## Calculated minimum direct gap and surface energy of films that contain zinc

Calculations with PBE+D3(BJ) in SIESTA supply the minimum direct gap and surface energy of 6 films that contain zinc, and these values make up the table below.

| crystal | crystal structure | film | minimum direct gap (eV) | surface energy (J/m²) |
|---|---|---|---|---|
| CdZnS2(11-20) | R3m | 4.0 Å | 2.62 | 0.5 |
| ZnCdO2(11-20) | R3m | 6.7 Å | 1.05 | 1.1 |
| ZnHgSeS(11-20) | P3m1 | 4.1 Å | 2.38 | 0.4 |
| MgZnO2(10-10) | R-3m | 4.3 Å | 0.87 | 2.6 |
| ZnSe(10-10) | wurtzite | 10.3 Å | 1.93 | 0.6 |
| ZnCdTe2(11-20) | R3m | 6.8 Å | 1.76 | 0.5 |

The minimum direct gap and the surface energy tend to move in opposite directions: where the minimum direct gap is larger, the surface energy is mostly lower. The tendency does not hold in every case. Compare CdZnS2(11-20) and ZnHgSeS(11-20): the former has the larger minimum direct gap (2.62 eV against 2.38 eV), but its surface energy is higher (0.5 J/m² against 0.4 J/m²).